Summary of ionisation energy, band gap and electron affinity in films that contain antimony

The table lists the ionisation energy, band gap and electron affinity of 6 films that contain antimony, calculated with PBE+D3 in SIESTA 5.4.2. Structural relaxation was done separately, with PBE.

```
crystal             crystal structure   film  ionisation energy (eV)  band gap (eV)  electron affinity (eV)
InBSbP(11-20)                    P3m1  3.9 Å                   4.994           0.95                    4.04
Na6BiSb(11-20)                  P-6m2  5.4 Å                   2.531           0.64                    1.89
AlGa3Sb2As2(11-20)               P3m1  8.4 Å                   4.856           1.13                    3.73
Al2In3SbAs4(11-20)                R3m  4.3 Å                   5.177           1.70                    3.47
Al2Ga2InSb5(11-20)                R3m  8.9 Å                   4.551           0.83                    3.72
Al4BiSbAs2(11-20)                 R3m  8.5 Å                   4.651           0.80                    3.85
```

Broadly, a larger band gap goes with a higher ionisation energy in this set. Compare AlGa3Sb2As2(11-20) and InBSbP(11-20): AlGa3Sb2As2(11-20) has the larger band gap, 1.13 eV against 0.95 eV, yet its ionisation energy of 4.856 eV is lower than the 4.994 eV found for InBSbP(11-20).